Table of formation energy, elastic constant C11 and Young's modulus for crystals of three elements

Calculations with PET-MAD-S 1.6 in UPET 0.3.1 gave the formation energy, elastic constant C11 and Young's modulus listed here for 9 crystals of three elements.

\begin{tabular}{lrrr}
\hline
crystal & formation energy (eV/atom) & C11 (GPa) & Young's modulus (GPa) \\
\hline
TaSiC2 (R3m) & -0.055 & 371 & 274 \\
ScIn5N6 (P3m1) & -0.423 & 219 & 141 \\
MgSiAs2 (R-3m) & -0.159 & 141 & 117 \\
Pd3Pb2As (R-3m) & -0.261 & 128 & 42 \\
Al2SbP (P3m1) & -0.395 & 107 & 85 \\
NaAuSe (P6\_3/mmc) & -0.649 & 101 & 33 \\
MgZnSe2 (P-6m2) & -1.025 & 89 & 54 \\
AlCuTe2 (R3m) & -0.372 & 89 & 58 \\
BaSrH4 (P4/mmm) & -0.621 & 69 & 65 \\
\hline
\end{tabular}

Where the elastic constant C11 was higher, the formation energy was usually higher too. A counterexample was ScIn5N6 compared with Pd3Pb2As. Its elastic constant C11 of 219 GPa exceeded the 128 GPa of Pd3Pb2As, but its formation energy of -0.423 eV/atom was lower than the -0.261 eV/atom of Pd3Pb2As. At the top of the range in formation energy stood TaSiC2 with -0.055 eV/atom, and at the bottom MgZnSe2 with -1.025 eV/atom.